This table summarizes density of states near the Fermi level and work function of 12 films with (001) faces, as computed at the RPBE level with VASP 6.6.1. Geometry relaxation had been carried out with PBEsol before these calculations.

```
crystal,crystal structure,film,DOS within 0.2 eV of the Fermi level (states/eV per atom),work function (eV)
CuAsS(001),Pnma,10.7 Å,0.43,4.7
Co(001),fcc,13.8 Å,1.13,4.4
RuO2(001),rutile,4.6 Å,0.65,4.2
AlGa3Au4(001),–,"13 Å, Al at the surface",0.34,4.2
GaAu(001),–,"13 Å, Ga at the surface",0.34,4.1
AuSn4(001),Ccce,13.0 Å,0.47,4.1
ZnGa3Au4(001),–,"13 Å, Zn at the surface",0.29,4.0
Co2Cu2Ag(001),C2/m,4.3 Å,0.85,4.0
MnSe(001),rock salt,13.1 Å,0.61,3.8
In4Au(001),Ccce,12.8 Å,0.45,3.8
Ti2Si3Ge(001),P2/c,8.6 Å,0.67,3.7
CaSi(001),Cmcm,5.8 Å,1.10,3.4
```

We find the smallest work function for CaSi(001), 3.4 eV, and the largest for CuAsS(001), 4.7 eV. No clear relation between density of states near the Fermi level and work function is apparent in this table.